Calculated ionisation energy and band gap for 9 films with (11-20) faces are given in the table. The calculations used PBEsol as implemented in GPAW.

| crystal | crystal structure | film | ionisation energy (eV) | band gap (eV) |
|---|---|---|---|---|
| Y3Al3Se2O7(11-20) | – | 8 Å, Se at the surface | 6.950 | 2.55 |
| NaLaO2(11-20) | R-3m | 7.3 Å | 3.732 | 2.48 |
| CdZnS2(11-20) | – | 8 Å, S at the surface | 6.203 | 2.17 |
| HfSiC2(11-20) | P3m1 | 6.6 Å | 4.111 | 1.12 |
| ZnSiN2(11-20) | P3m1 | 9.1 Å | 5.189 | 1.12 |
| Al2InB3N6(11-20) | – | 9 Å, In at the surface | 4.265 | 0.85 |
| Sn2PbS3(11-20) | P-3m1 | 8.2 Å | 4.453 | 0.85 |
| Na4HgP2(11-20) | R-3m | 5.0 Å | 2.991 | 0.81 |
| CaLi4MgSi2(11-20) | R3m | 11.2 Å | 3.632 | 0.20 |

On the whole, the ionisation energy follows the band gap: where the band gap is larger, the ionisation energy is usually higher too. An exception is NaLaO2(11-20): its band gap (2.48 eV) is larger than that of Sn2PbS3(11-20) (0.85 eV), yet its ionisation energy (3.732 eV) is lower than that of Sn2PbS3(11-20) (4.453 eV). A mean band gap of 0.81 eV is found for the 3 crystals that contain silicon, compared with 1.62 eV for the remainder. Of the crystals listed, Y3Al3Se2O7(11-20) has the largest band gap, at 2.55 eV, while CaLi4MgSi2(11-20) has the smallest, at 0.20 eV.